We begin with a table of 14 crystals of three elements, giving the band gap and formation energy of each as calculated with r2SCAN+rVV10 in the program VASP.

```
crystal   structure  band gap (eV)  formation energy (eV/atom)
Sn2CO2        I-4m2            0.6                     -0.6140
Si2GeN4         R3m            3.1                     -0.8716
TaCrC2          P-6            0.0                      0.1592
InB2N3        P-6m2            0.0                      0.0138
InBP2         P-4m2            0.4                     -0.0215
Ge4Se3S          Cm            1.1                     -0.2397
YAgS2       P-42_1m            1.6                     -1.6268
ScFeO3         P4mm            1.8                     -2.5278
AlGa3Ir4      Im-3m            0.0                     -0.6034
HgPbS2        P-6m2            0.0                     -0.2070
GeSn2Pb2       Imm2            0.0                      0.1806
ZnSnS2        P-6m2            0.7                     -0.5623
MgGeAs2       I-42d            1.2                     -0.3466
Mo3As2P       P-62c            0.0                     -0.4103
```

At one end of the range of formation energies stands GeSn2Pb2, with 0.1806 eV/atom. At the other end is ScFeO3, with -2.5278 eV/atom. The band gap and the formation energy broadly move in opposite directions: the crystals with a larger band gap are, for the most part, those with a lower formation energy. Compare Ge4Se3S with AlGa3Ir4. The band gap of Ge4Se3S is larger (1.1 eV against 0.0 eV), while its formation energy is higher (-0.2397 eV/atom against -0.6034 eV/atom).